# Bulk modulus and density in crystals of space group Cmmm

This table covers 8 crystals of space group Cmmm. Its columns hold the bulk modulus and density, which we obtain from PET-MAD-S 1.6 calculations in UPET.

| crystal | bulk modulus (GPa) | density (g/cm³) |
|---|---|---|
| TiSiO4 | 255 | 4.3 |
| TaNb3C4 | 220 | 9.3 |
| ZrHf5C2N4 | 219 | 12.2 |
| W3MoSi8 | 200 | 9.1 |
| ReMoO6 | 177 | 5.4 |
| NbMo5 | 167 | 9.8 |
| MoTe2O9 | 161 | 4.7 |
| Tl4Br3Cl | 21 | 7.3 |

The bulk modulus ranges from 21 GPa for Tl4Br3Cl to 255 GPa for TiSiO4. Here the density gives no clear guide to the bulk modulus.